The table lists density of states near the Fermi level and substitution energy for 14 phosphorus-doped crystals. I calculated every value with r2SCAN, running the unnamed code.

| crystal | crystal structure | defect | DOS within 0.4 eV of the Fermi level (states/eV per atom) | substitution energy (eV) |
|---|---|---|---|---|
| CuAsS | Pnma | P-doped, cell of 48 atoms | 0.07 | −0.10 |
| Si9C | I-4m2 | P-doped, cell of 50 atoms | 0.09 | 0.05 |
| Si3GeSn2C4 | R3m | P-doped, cell of 30 atoms | 0.13 | −0.47 |
| Ta2PdSe3S3 | – | P-doped, sheet, cell of 27 atoms | 0.14 | 1.34 |
| YC2 | I4/mmm | P-doped, cell of 24 atoms | 0.24 | 0.70 |
| NbSiC2 | P3m1 | P-doped, cell of 32 atoms | 0.26 | −0.23 |
| BaCu6As2 | P4/mmm | P-doped, cell of 36 atoms | 0.28 | −0.17 |
| Fe2O3 | R-3c | P-doped, cell of 40 atoms | 0.29 | −0.43 |
| HfTa3C4 | R-3m | P-doped, +3% biaxial strain in the (111) plane, cell of 32 atoms | 0.30 | 1.10 |
| Ti3SiC2 | P6_3/mmc | P-doped, cell of 48 atoms | 0.32 | 1.42 |
| Nb4VSe8 | P6_3/mmc | P-doped, cell of 26 atoms | 0.35 | 1.32 |
| HfTiNbN3 | Imm2 | P-doped, cell of 30 atoms | 0.37 | 3.40 |
| Zr2InN | P6_3/mmc | P-doped, cell of 32 atoms | 0.40 | 1.78 |
| Ta3CN2 | Cm | P-doped, cell of 36 atoms | 0.42 | 2.82 |

The highest density of states near the Fermi level belongs to P-doped Ta3CN2 (0.42 states/eV per atom), while P-doped CuAsS has the lowest (0.07 states/eV per atom). Broadly speaking, a crystal with a higher density of states near the Fermi level also has a higher substitution energy, but the pattern is not strict. Against this, P-doped Fe2O3 has a higher density of states near the Fermi level than P-doped Si9C (0.29 states/eV per atom against 0.09 states/eV per atom), while its substitution energy is lower: −0.43 eV against 0.05 eV. Likewise, P-doped BaCu6As2 has a higher density of states near the Fermi level than P-doped Ta2PdSe3S3, 0.28 states/eV per atom against 0.14 states/eV per atom, but a lower substitution energy, −0.17 eV against 1.34 eV. The 3 crystals that contain nitrogen have a mean density of states near the Fermi level of 0.40 states/eV per atom, and the others one of 0.22 states/eV per atom.